Minimum direct gaps for a set of crystals that contain aluminium

We calculated the minimum direct gaps of 14 crystals that contain aluminium. The method was LDA, and the program was Elk. The atomic positions and cells had been relaxed with PBE before these runs. The mean atomic mass comes from the formula alone, not from the calculations.

\begin{tabular}{lrrr}
\hline
crystal & structure & minimum direct gap (eV) & mean atomic mass (u) \\
\hline
Ga3AlAs4 & P-4m2 & 0.30 & 67 \\
Al3SbAs2 & P3m1 & 0.42 & 59 \\
GaAlAs2 & R3m & 0.47 & 62 \\
Al4SbAs3 & P-43m & 0.63 & 57 \\
GaAlAs2 & P-4m2 & 0.65 & 62 \\
AlGaInP3 & Cm & 1.27 & 51 \\
Al2AsP & P-4m2 & 1.38 & 40 \\
LuAlGaN3 & Imm2 & 1.47 & 52 \\
Al3GaP4 & P-43m & 1.54 & 34 \\
AlAs & wurtzite & 1.56 & 51 \\
Al2AsP & P3m1 & 1.73 & 40 \\
TaAlO4 & Cmmm & 1.73 & 45 \\
Al2CdS4 & I-4 & 2.54 & 42 \\
YAlO3 & cubic perovskite & 3.37 & 33 \\
\hline
\end{tabular}

As a rule, the minimum direct gap is smaller where the mean atomic mass is higher. The rule does not always hold. Among the departures from this tendency is AlAs. Its mean atomic mass of 51 u exceeds the 40 u of Al2AsP (P-4m2), whereas its minimum direct gap (1.56 eV) is larger than the 1.38 eV found for Al2AsP (P-4m2).

YAlO3 has the largest minimum direct gap in the table, 3.37 eV. Ga3AlAs4 has the smallest, 0.30 eV. Of the crystals here, 8 contain arsenic. For them the mean minimum direct gap is 0.89 eV, against 1.99 eV for the others.